Here are the formation energy, density of states near the Fermi level and volume per atom of 8 crystals that contain niobium. None of these values is taken from experiment: each comes from my own r2SCAN+rVV10 calculation in the unnamed code.

```
crystal,structure,formation energy (eV/atom),DOS within 0.2 eV of the Fermi level (states/eV per atom),volume per atom (Å³)
Sr2ZrNbO6,P4/mmm,-3.36,0.2,13.6
Sr2NbPbO6,P4/mmm,-2.54,0.1,14.6
Ti2NbSe2S4,P3m1,-1.39,0.3,20.2
NbAlRh2,P4/mmm,-0.83,0.5,14.3
TaNbC2,P4/mmm,-0.73,0.3,11.1
NbPtSe4,P2/m,-0.57,0.5,22.6
NbMoTe4,Cm,-0.41,0.5,26.1
TaNb,Cmmm,0.00,1.3,17.9
```

The density of states near the Fermi level ranges from 0.1 states/eV per atom for Sr2NbPbO6 up to 1.3 states/eV per atom for TaNb. Crystals with a higher density of states near the Fermi level mostly have a higher formation energy as well. I note an exception in Sr2ZrNbO6 and Sr2NbPbO6: Sr2ZrNbO6 has the higher density of states near the Fermi level (0.2 states/eV per atom, against 0.1 states/eV per atom for Sr2NbPbO6), while its formation energy of -3.36 eV/atom is lower than the -2.54 eV/atom of Sr2NbPbO6.